**Maximum atomic spin moments for a set of crystals that contain iron**

For this part of the work we calculated the maximum atomic spin moments of 7 crystals that contain iron, using TASK as implemented in VASP, and the results are collected in the table below. All calculations start from structures that had previously been relaxed with PBEsol. The column for mean atomic mass is derived from the formulas alone and required no calculation.

| crystal | max. spin moment of an atom (μB) | mean atomic mass (u) |
|---|---|---|
| CsFeSb (P4/nmm) | 3.119 | 103.50 |
| Fe6SiSn2 (P-62m) | 2.730 | 66.73 |
| FeCo5 (P-62m) | 2.806 | 58.42 |
| Fe6SiGeSn (P-6) | 2.706 | 61.61 |
| Fe6SiGe2 (P-62m) | 2.660 | 56.49 |
| FeCo (Amm2) | 2.772 | 57.39 |
| FeTe (rock salt) | 3.390 | 91.72 |

There is a general tendency for the mean atomic mass to be higher where the maximum atomic spin moment is larger, even if not every crystal follows it. This tendency does not hold everywhere. FeCo5 has a larger maximum atomic spin moment than Fe6SiSn2 (2.806 μB against 2.730 μB), yet its mean atomic mass of 58.42 u is lower than the 66.73 u of Fe6SiSn2.

Taking the mean maximum atomic spin moment separately, we obtain 2.699 μB for the 3 crystals that contain silicon and 3.022 μB for all others. Of all the entries, FeTe shows the largest maximum atomic spin moment, namely 3.390 μB, and Fe6SiGe2 the smallest, namely 2.660 μB.